Quantum ESPRESSO calculations with PBEsol supplied the surface energy and density of states near the Fermi level of the 6 films that contain platinum tabulated below.

| crystal | crystal structure | film | surface energy (J/m²) | DOS within 0.2 eV of the Fermi level (states/eV per atom) |
|---|---|---|---|---|
| Al4CuPt(11-20) | R-3m | 6.2 Å | 1.497 | 0.421 |
| YZnPt(110) | I4mm | 9.9 Å | 0.972 | 0.455 |
| PdPtGe2(010) | Pmc2_1 | 6.2 Å | 1.818 | 0.486 |
| PtRhO4(010) | Cmmm | 6.4 Å | 1.122 | 0.652 |
| Co2CuPt(110) | Pmmm | 8.4 Å | 1.987 | 1.115 |
| PtRh(10-10) | R-3m | 4.7 Å | 2.362 | 1.807 |

A higher density of states near the Fermi level goes, on the whole, with a higher surface energy. YZnPt(110) runs against this tendency: its density of states near the Fermi level of 0.455 states/eV per atom is higher than that of Al4CuPt(11-20) (0.421 states/eV per atom), yet its surface energy, 0.972 J/m², is lower than the 1.497 J/m² of Al4CuPt(11-20). Between YZnPt(110), at 0.972 J/m², and PtRh(10-10), at 2.362 J/m², lie all other surface energies of the table.